The following table contains the mean nearest-neighbour distance and formation energy of 16 crystals of space group P-3m1. These values were obtained by calculation with PBEsol, run in VASP. Unlike the other columns, the mean atomic mass was taken from the formula rather than calculated.

| crystal | mean atomic mass (u) | mean nearest-neighbour distance (Å) | formation energy (eV/atom) |
|---|---|---|---|
| Lu2YCd3 | 129.35 | 3.122 | -0.330 |
| Bi2SbSe3 | 129.44 | 2.994 | -0.161 |
| Sr2TiVTe6 | 103.96 | 2.885 | -0.812 |
| Ta4V6SiGe | 94.18 | 2.569 | -0.326 |
| NiCuSn2 | 89.91 | 2.557 | -0.190 |
| NaIrS2 | 69.83 | 2.511 | -0.740 |
| Ti2VFe3 | 52.37 | 2.473 | -0.365 |
| Ca2NF | 28.29 | 2.428 | -2.029 |
| Al2GaInS6 | 43.09 | 2.396 | -0.724 |
| ZrHfN2 | 74.43 | 2.256 | -1.975 |
| Sc2InN3 | 41.13 | 2.250 | -1.317 |
| ZrTa2N3 | 82.52 | 2.199 | -1.390 |
| Ba3SrRu2O9 | 56.38 | 2.141 | -2.152 |
| InAu2BiO4 | 97.72 | 2.083 | -0.839 |
| TiZnAg2O4 | 49.12 | 2.011 | -1.370 |
| ScMn2InO6 | 36.56 | 1.957 | -2.173 |

On the whole, where the formation energy was higher, the mean nearest-neighbour distance was larger too. Compared with Ca2NF, InAu2BiO4 had a higher formation energy, -0.839 eV/atom against -2.029 eV/atom, and yet a smaller mean nearest-neighbour distance, 2.083 Å against 2.428 Å, contrary to the tendency.

In the comparison of Ti2VFe3 with Sr2TiVTe6, the tendency did not hold either. Ti2VFe3 reached the higher formation energy of the two (-0.365 eV/atom versus -0.812 eV/atom), yet its mean nearest-neighbour distance (2.473 Å) was smaller than that of Sr2TiVTe6 (2.885 Å). Of the crystals in the table, Bi2SbSe3 had the highest formation energy, at -0.161 eV/atom, and ScMn2InO6 the lowest, at -2.173 eV/atom. The 4 crystals that contain nitrogen had a mean formation energy of -1.678 eV/atom, compared with -0.849 eV/atom for the others.